For 12 crystals of three elements we calculated the volume per atom and minimum direct gap with vdW-DF2 in SIESTA, and the results are in the table below. The mean atomic mass is simply derived from the formula, so it does not depend on the calculations.

```json
[
  {"crystal": "Cs2SiF6 (Fm-3m)", "mean atomic mass (u)": 45.3, "volume per atom (Å³)": 19.931, "minimum direct gap (eV)": 7.002},
  {"crystal": "BaClF (P4/nmm)", "mean atomic mass (u)": 63.9, "volume per atom (Å³)": 24.984, "minimum direct gap (eV)": 5.883},
  {"crystal": "SrClF (P4/nmm)", "mean atomic mass (u)": 47.4, "volume per atom (Å³)": 21.267, "minimum direct gap (eV)": 5.839},
  {"crystal": "CaClF (P4/nmm)", "mean atomic mass (u)": 31.5, "volume per atom (Å³)": 18.376, "minimum direct gap (eV)": 5.737},
  {"crystal": "ZnBe3O4 (Amm2)", "mean atomic mass (u)": 19.6, "volume per atom (Å³)": 9.061, "minimum direct gap (eV)": 3.746},
  {"crystal": "CdSnF6 (R-3)", "mean atomic mass (u)": 43.1, "volume per atom (Å³)": 15.204, "minimum direct gap (eV)": 3.259},
  {"crystal": "Ca2NCl (R-3m)", "mean atomic mass (u)": 32.4, "volume per atom (Å³)": 20.079, "minimum direct gap (eV)": 2.513},
  {"crystal": "WSiO5 (I4mm)", "mean atomic mass (u)": 41.7, "volume per atom (Å³)": 15.505, "minimum direct gap (eV)": 1.666},
  {"crystal": "Rb2PtCl6 (Fm-3m)", "mean atomic mass (u)": 64.3, "volume per atom (Å³)": 28.980, "minimum direct gap (eV)": 1.372},
  {"crystal": "WMoO6 (Amm2)", "mean atomic mass (u)": 47.0, "volume per atom (Å³)": 14.960, "minimum direct gap (eV)": 1.361},
  {"crystal": "TiPbBr6 (R3)", "mean atomic mass (u)": 91.8, "volume per atom (Å³)": 33.050, "minimum direct gap (eV)": 1.297},
  {"crystal": "B2PN (P-6m2)", "mean atomic mass (u)": 16.7, "volume per atom (Å³)": 13.949, "minimum direct gap (eV)": 0.755}
]
```

We see no clear connection between the volume per atom and the minimum direct gap here.